## Density and mean nearest-neighbour distance of crystals of space group P3m1

Calculations with PBE in GPAW 26.7.0 give the density and mean nearest-neighbour distance of the 13 crystals of space group P3m1 shown in the table. The mean atomic mass follows directly from the composition and is not a result of the calculations.

```
crystal       mean atomic mass (u)  density (g/cm³)  mean nearest-neighbour distance (Å)
Si7C                         26.08             2.41                                 2.19
Al5InPN5                     29.23             3.73                                 1.97
Si6GeSn2C7                   35.16             4.49                                 1.97
Zr3Hf3Al6C10                 49.60             6.77                                 2.15
Ba2Ti3PbO9                   51.30             6.42                                 2.04
Nb3VC2                       58.95             7.32                                 2.15
TiTaNbC3                     59.63             9.08                                 2.21
Mn2TeO                       63.37             5.49                                 2.18
AlGa2SbAs2                   73.01             4.66                                 2.52
Ge2Sn                        87.99             5.24                                 2.60
GaIn2Sb3                    110.77             5.40                                 2.77
AuSbSe2                     119.17             6.52                                 2.61
Hg4SeS3                     122.19             7.25                                 2.61
```

In most cases the mean nearest-neighbour distance is larger where the mean atomic mass is higher. Although the mean atomic mass of Ba2Ti3PbO9 is higher than that of Si7C (51.30 u against 26.08 u), its mean nearest-neighbour distance is smaller (2.04 Å against 2.19 Å).